For 12 point defects in crystals that contain silicon, the density of states near the Fermi level and change in volume per atom were calculated with PBEsol in the unnamed plane-wave code, and the table gathers the results.

<table>
<tr><th>crystal</th><th>crystal structure</th><th>defect</th><th>DOS within 0.4 eV of the Fermi level (states/eV per atom)</th><th>change in volume (%)</th></tr>
<tr><td>Zr2SiGe</td><td>Pmn2_1</td><td>25% Ga</td><td>0.341</td><td>0.891</td></tr>
<tr><td>CoNiSi2</td><td>Pmn2_1</td><td>25% Sb, −1.5% biaxial strain in the (100) plane</td><td>0.338</td><td>9.004</td></tr>
<tr><td>Pt2SiGe</td><td>Pmc2_1</td><td>As-doped, cell of 32 atoms</td><td>0.272</td><td>0.462</td></tr>
<tr><td>Ti3NiSi4</td><td>Pm</td><td>12.5% Ge</td><td>0.521</td><td>0.672</td></tr>
<tr><td>Ta4SiC3</td><td>P6_3/mmc</td><td>25% As</td><td>0.358</td><td>0.331</td></tr>
<tr><td>SiGeSn</td><td>P3m1</td><td>Tl-doped, cell of 24 atoms</td><td>0.147</td><td>0.022</td></tr>
<tr><td>TiSi2</td><td>Fddd</td><td>Mo-doped, cell of 36 atoms</td><td>0.323</td><td>-0.474</td></tr>
<tr><td>W3Si4Ge2</td><td>C2/m</td><td>25% Ga</td><td>0.268</td><td>1.847</td></tr>
<tr><td>ThOs2Si2</td><td>I4/mmm</td><td>Co-doped, cell of 25 atoms</td><td>0.488</td><td>-0.966</td></tr>
<tr><td>Pd2Si</td><td>Pnma</td><td>Au-doped, cell of 24 atoms</td><td>0.172</td><td>1.030</td></tr>
<tr><td>PtSi</td><td>Pnma</td><td>25% Pd, −2% biaxial strain in the (001) plane</td><td>0.258</td><td>-0.053</td></tr>
<tr><td>Nb3Si</td><td>Pm-3n</td><td>Sb-doped, cell of 32 atoms</td><td>1.037</td><td>1.471</td></tr>
</table>

No clear link between density of states near the Fermi level and change in volume per atom emerges from these rows. The largest change in volume per atom in the table belongs to CoNiSi2 with 25% Sb, at 9.004 %, and the smallest change in volume per atom to Co-doped ThOs2Si2, at -0.966 %.